# Iron-doped crystals that contain silicon: distance to the site's neighbours and substitution energy

The entries in the table are the distance to the site's neighbours and substitution energy of 13 iron-doped crystals that contain silicon, computed with PET-OMat-S in UPET.

```
crystal	crystal structure	defect	mean distance to neighbours (Å)	substitution energy (eV)
Pt2Si	I4/mmm	Fe-doped, cell of 24 atoms	2.65	0.689
Ti2MoSi6	C222	Fe-doped, cell of 36 atoms	2.62	1.431
PdPt3Si4	Pm	Fe-doped, cell of 32 atoms	2.59	0.384
Ta2Si	I4/mcm	Fe-doped, cell of 24 atoms	2.58	1.059
NiPtSi2	Pmn2_1	Fe-doped, cell of 32 atoms	2.57	-0.017
NiPdSi2	Pmn2_1	Fe-doped, cell of 32 atoms	2.52	-0.045
CaNi4Si2Pb	P-6m2	Fe-doped, cell of 32 atoms	2.43	0.913
SiGe	P-6m2	Fe-doped, cell of 36 atoms	2.37	2.073
LaRuSi	P4/nmm	Fe-doped, cell of 24 atoms	2.37	0.725
CoPdSi4	P4/mmm	Fe-doped, cell of 24 atoms	2.36	-0.112
NiSi2	fluorite	Fe-doped, cell of 24 atoms	2.30	-0.568
HfMoSi2C4	P3m1	Fe-doped, cell of 32 atoms	1.91	0.171
TiSiC2	P3m1	Fe-doped, cell of 48 atoms	1.91	2.289
```

The highest substitution energy in the table belongs to Fe-doped TiSiC2 (2.289 eV), the lowest to Fe-doped NiSi2 (−0.568 eV). Between the substitution energy and the distance to the site's neighbours there is no clear relation in this table. Averaged over the 4 crystals that contain nickel, the substitution energy is 0.071 eV. For the remaining crystals the mean is 0.968 eV.

The defects considered here are neutral, and their energies refer to atoms exchanged with the pure elements.